For 10 crystals of four elements, the band gap, elastic constant C12 and mean nearest-neighbour distance were calculated with PBE, using the unnamed plane-wave code. The results are given in the following table. These results did not settle which of the crystals could actually be made. Some of them were purely hypothetical.

\begin{tabular}{lrrr}
\hline
crystal & band gap (eV) & C12 (GPa) & mean nearest-neighbour distance (Å) \\
\hline
TaW2MoN4 (P3m1) & 0.0 & 216 & 2.18 \\
Al4AsPS3 (P-6m2) & 0.0 & 72 & 2.43 \\
Hf2Si2PCl (P4mm) & 0.0 & 74 & 2.64 \\
CuAuSnBi (P3m1) & 0.0 & 66 & 2.74 \\
MgScTlAg (F-43m) & 0.0 & 55 & 3.02 \\
Sr2MgBiO6 (Fm-3m) & 0.0 & 58 & 2.22 \\
CdSnPb4Te6 (P-3m1) & 0.5 & 30 & 3.21 \\
Ca4BiAsO (I4mm) & 1.1 & 27 & 2.64 \\
SiGe4SnN8 (R3m) & 1.4 & 116 & 1.92 \\
ScAl3Ga2N6 (P3m1) & 2.8 & 112 & 1.93 \\
\hline
\end{tabular}

The highest elastic constant C12 in the table was found for TaW2MoN4 (216 GPa), the lowest for Ca4BiAsO (27 GPa). On the whole, the elastic constant C12 decreased as the mean nearest-neighbour distance increased, so that crystals with a larger mean nearest-neighbour distance mostly had a lower elastic constant C12.

A comparison of Hf2Si2PCl and Sr2MgBiO6 gave a contrary result: Hf2Si2PCl had a larger mean nearest-neighbour distance (2.64 Å, against 2.22 Å for Sr2MgBiO6), but its elastic constant C12 was higher (74 GPa, against 58 GPa). Another exception involved MgScTlAg and Ca4BiAsO. Although MgScTlAg had the larger mean nearest-neighbour distance, at 3.02 Å against 2.64 Å for Ca4BiAsO, its elastic constant C12 of 55 GPa was higher than the 27 GPa found for Ca4BiAsO. The mean nearest-neighbour distance was almost equal for TaW2MoN4 (2.18 Å) and Sr2MgBiO6 (2.22 Å), whereas the elastic constant C12 was 216 GPa for the former and 58 GPa for the latter. The 3 crystals that contain nitrogen had a mean elastic constant C12 of 148 GPa, against 55 GPa for the others.